**Table of band gaps for crystals of the CdI2 type**

For 9 crystals of the CdI2 type, the band gaps were calculated with HSEsol. The program used was VASP. The table below shows the results. Before these calculations, the structures had been relaxed with r2SCAN+D3(BJ), which is a different method. Unlike the other columns, the mean atomic mass is fixed by the formula and needs no calculation.

```
crystal  band gap (eV)  mean atomic mass (u)
ZrS2              1.59                 51.78
TiSe2             0.00                 68.60
VSe2              0.00                 69.63
HfS2              1.74                 80.87
ZrSe2             0.91                 83.06
SnSe2             1.22                 92.22
VTe2              0.00                102.05
HfSe2             1.07                112.14
ZrTe2             0.00                115.47
```

In this table, the mean atomic mass and the band gap show no clear relation.